Collected here are 9 crystals that contain iron together with their band gap on the k-point mesh and net spin moment per atom, as calculated in VASP with r2SCAN. All structures had been relaxed with PBE+U before the properties were calculated with a different method. Zero stands for any gap under 0.1 eV.

```
crystal            gap on the k-point mesh (eV)  net moment per atom (μB)
Li6TiFe5O12 (C2)                           0.00                      0.24
Na3LiFe4O8 (C2/m)                          1.07                      0.00
Ca6MnFe3O12 (C2)                           0.61                      0.04
GaFe2AsO6 (R3)                             0.98                      0.00
Ba2FeRuO6 (P-3m1)                          0.99                      0.20
MnFe4CoO8 (F-43m)                          0.00                      0.86
CrFePbO5 (C2/m)                            0.36                      0.50
NbMn2FeO6 (R3)                             0.96                      0.50
Fe3Co3B4O12 (R3)                           0.83                      0.14
```

Crystals with a larger net spin moment per atom tend to have a smaller band gap on the k-point mesh. One exception is Ba2FeRuO6, which has a larger net spin moment per atom than Ca6MnFe3O12 (0.20 μB against 0.04 μB) but a larger band gap on the k-point mesh (0.99 eV against 0.61 eV).